## Crystals of four elements: mean nearest-neighbour distance and shear modulus

Here we consider 8 crystals of four elements and report their mean nearest-neighbour distance and shear modulus, which were calculated at the PET-OMat-S level with UPET 0.3.1.

| crystal | mean nearest-neighbour distance (Å) | shear modulus (GPa) |
|---|---|---|
| Ca4LiGaAs4 (Cm) | 2.691 | 25.1 |
| Al5InSb4As2 (Cm) | 2.593 | 29.0 |
| TaNbAsP (Cm) | 2.566 | 100.4 |
| ScAlSeS2 (P2/m) | 2.458 | 31.2 |
| Ti2Ni2SiSn (Pmn2_1) | 2.430 | 53.7 |
| Ti3Co2Pt2Si (Pm) | 2.409 | 46.1 |
| Y3Sc4GaN8 (Pmmm) | 2.284 | 114.8 |
| YSc2AlN4 (Fmmm) | 2.225 | 131.2 |

The mean nearest-neighbour distance and the shear modulus broadly move in opposite directions: where the mean nearest-neighbour distance is larger, the shear modulus is usually lower. Not every pair follows this pattern. Although TaNbAsP has a larger mean nearest-neighbour distance than Ti3Co2Pt2Si, 2.566 Å versus 2.409 Å, its shear modulus of 100.4 GPa is higher than that of Ti3Co2Pt2Si, which is 46.1 GPa. The mean shear modulus is 92.4 GPa among the 3 crystals that contain scandium and 50.9 GPa among the remaining ones.